Band gap and mean nearest-neighbour distance for a set of crystals that contain molybdenum

This table covers 13 crystals that contain molybdenum. The columns give band gap and mean nearest-neighbour distance, calculated with r2SCAN+D3(BJ) using VASP 6.6.1.

| crystal | structure | band gap (eV) | mean nearest-neighbour distance (Å) |
|---|---|---|---|
| TaWMo2Se8 | Pmm2 | 0.00 | 2.537 |
| NbMoSe4 | P-3m1 | 0.00 | 2.561 |
| PtMoSeS3 | Pm | 0.00 | 2.366 |
| VMo3S8 | Pm | 0.00 | 2.381 |
| ReMoS4 | Cc | 0.00 | 2.376 |
| Mo4TeSe4S3 | P3m1 | 0.42 | 2.494 |
| WMoSe3S | P3m1 | 0.78 | 2.488 |
| MoTeSe | R3m | 0.81 | 2.597 |
| WMo3Se6S2 | Cm | 0.93 | 2.465 |
| Mo4SeS7 | Cm | 0.94 | 2.409 |
| WMoSe4 | Pm | 1.04 | 2.526 |
| WMo2S6 | P-6m2 | 1.04 | 2.402 |
| ZrHfMo4O16 | C2/m | 3.37 | 1.789 |

In these data, the mean nearest-neighbour distance does not follow the band gap in any clear way.

The calculations say nothing about whether each crystal can be made. Some are only known on paper.